### Results for crystals that contain zinc: effective electron mass, density, mean nearest-neighbour distance and band gap

For 9 crystals that contain zinc, effective electron mass, density, mean nearest-neighbour distance and band gap were calculated with PBE+D3(BJ) using Quantum ESPRESSO 7.5. The results are given below.

```
crystal    structure  electron mass (mₑ)  density (g/cm³)  mean nearest-neighbour distance (Å)  band gap (eV)
ZnCd3Cl8        C2/m               0.379              3.9                               2.5758            3.5
ZnSiN2          R-3m               0.431              5.9                               1.9852            2.4
ZnCdBr4         C2/m               0.263              5.1                               2.6671            2.8
Mg2ZnCl6        C2/m               0.523              2.8                               2.4817            4.6
ZnCdI2Br2       Pmm2               0.260              4.8                               2.6098            1.9
Zn5Se3S2       I-4m2               0.128              4.9                               2.3823            1.6
CaZnCl4         P2/m               0.460              2.8                               2.5215            3.8
MgZnH4O4        C2/m               0.381              3.3                               1.2056            3.0
ZnCl2           R-3m               0.372              3.6                               2.4682            4.2
```

Crystals with a larger band gap tend to have a larger effective electron mass as well. The tendency does not hold for ZnCl2 compared with ZnSiN2. With band gap values of 4.2 eV and 2.4 eV, their effective electron masses are 0.372 mₑ and 0.431 mₑ, so the effective electron mass of ZnCl2 is smaller. The mean effective electron mass is 0.433 mₑ among the 4 crystals that contain chlorine and 0.293 mₑ among the rest.

Band gaps calculated with PBE+D3(BJ) are usually smaller than measured ones.